Using GPAW with PBE, we calculated the change in volume per atom and distance to the site's neighbours of 18 arsenic-doped crystals that contain tin. The table summarises these values.

| crystal | crystal structure | defect | change in volume (%) | mean distance to neighbours (Å) |
|---|---|---|---|---|
| SnPbTeS | R3m | As-doped, cell of 28 atoms | -3.9 | 2.99 |
| Si3Sn | R3 | As-doped, cell of 24 atoms | -1.4 | 2.56 |
| Si3Ge10Sn3 | Imm2 | As-doped, cell of 32 atoms | -0.7 | 2.57 |
| Sn2SeS3 | Ima2 | As-doped, cell of 24 atoms | -0.5 | 2.76 |
| Si5Ge3SnC3 | P3m1 | As-doped, cell of 36 atoms | -0.4 | 2.37 |
| Ge7Sn | I-42m | As-doped, cell of 32 atoms | -0.4 | 2.58 |
| Sn2TeSe | R-3m | As-doped, cell of 28 atoms | -0.3 | 2.94 |
| Si6GeSn | P-42m | As-doped, cell of 32 atoms | -0.2 | 2.48 |
| Si11Sn | Cm | As-doped, cell of 36 atoms | 0.0 | 2.53 |
| Ge3Sn | P3m1 | As-doped, cell of 36 atoms | 0.3 | 2.65 |
| GeSn | wurtzite | As-doped, cell of 48 atoms | 0.4 | 2.74 |
| Si6Ge5Sn | Cm | As-doped, cell of 24 atoms | 0.6 | 2.53 |
| Si2Sn | P-3m1 | As-doped, cell of 24 atoms | 0.6 | 2.62 |
| Si3Ge4Sn | Amm2 | As-doped, cell of 32 atoms | 0.7 | 2.54 |
| SiGe4Sn | P3m1 | As-doped, cell of 36 atoms | 0.8 | 2.57 |
| Si5GeSn2 | R3m | As-doped, cell of 32 atoms | 1.0 | 2.61 |
| Li2CdSnS4 | Pmn2_1 | As-doped, cell of 32 atoms | 1.3 | 2.66 |
| Si5Ge2SnC4 | P3m1 | As-doped, cell of 36 atoms | 4.6 | 2.40 |

The distance to the site's neighbours ranges from 2.37 Å for As-doped Si5Ge3SnC3 up to 2.99 Å for As-doped SnPbTeS. We find no clear connection between the change in volume per atom and the distance to the site's neighbours in these crystals.